Minimum direct gaps of crystals of two elements from calculation

For 11 crystals of two elements, the minimum direct gaps given below were calculated with revPBE using ABINIT 10.8.3. Before these calculations, the crystal structures had been relaxed with PBEsol. The mean atomic mass needs no calculation beyond the formula itself.

| crystal | structure | minimum direct gap (eV) | mean atomic mass (u) |
|---|---|---|---|
| B6O | R-3m | 1.90 | 11.6 |
| SiO2 | P3_121 | 6.27 | 20.0 |
| AlN | wurtzite | 4.25 | 20.5 |
| TiO2 | Fd-3m | 3.41 | 26.6 |
| Nb2O5 | P2/m | 2.56 | 38.0 |
| Nb2O5 | I4/mmm | 1.11 | 38.0 |
| GeC | wurtzite | 2.96 | 42.3 |
| Si2Ge | P3m1 | 1.24 | 42.9 |
| SnO2 | rutile | 0.98 | 50.2 |
| SnO2 | fluorite | 1.58 | 50.2 |
| SiGe3 | P-4m2 | 0.71 | 61.5 |

SiO2 has the largest minimum direct gap in the table, 6.27 eV, and SiGe3 the smallest, 0.71 eV. The minimum direct gap and the mean atomic mass tend to move in opposite directions: a larger minimum direct gap usually means a lower mean atomic mass. The tendency does not hold for TiO2 and B6O. Although TiO2 has the larger minimum direct gap, 3.41 eV compared with 1.90 eV, its mean atomic mass of 26.6 u is higher than the 11.6 u of B6O. A second case of this kind involves SnO2 (fluorite) and Nb2O5 (I4/mmm). Here SnO2 (fluorite) has the larger minimum direct gap (1.58 eV versus 1.11 eV), and still the mean atomic mass of SnO2 (fluorite), 50.2 u, is higher than that of Nb2O5 (I4/mmm), 38.0 u.